Calculations with PET-OMat-S in UPET provided the volume per atom and density of 9 crystals of space group P2_1, which are presented in the following table.

```
crystal      volume per atom (Å³)  density (g/cm³)
Ni2Sb2PCl                   18.29             6.46
VPb2Se2ClO8                 16.59             5.62
CrAlFeSb                    15.06             7.07
Mo2SiGe                     15.04             8.08
FeMoGe2                     14.46             8.53
ZrHfTi2N2                   14.18             7.68
Mn2AlAs                     13.43             6.55
NiRuSiGe                    13.03             8.30
AlCo2Si                     11.40             6.30
```

The density ranges from 5.62 g/cm³ for VPb2Se2ClO8 to 8.53 g/cm³ for FeMoGe2. For the crystals listed, density and volume per atom appear to be unrelated, at least in any clear way. The density is the mean atomic mass divided by the volume per atom. With the mass in u and the volume in Å³, multiplying by 1.6605 gives the density in g/cm³.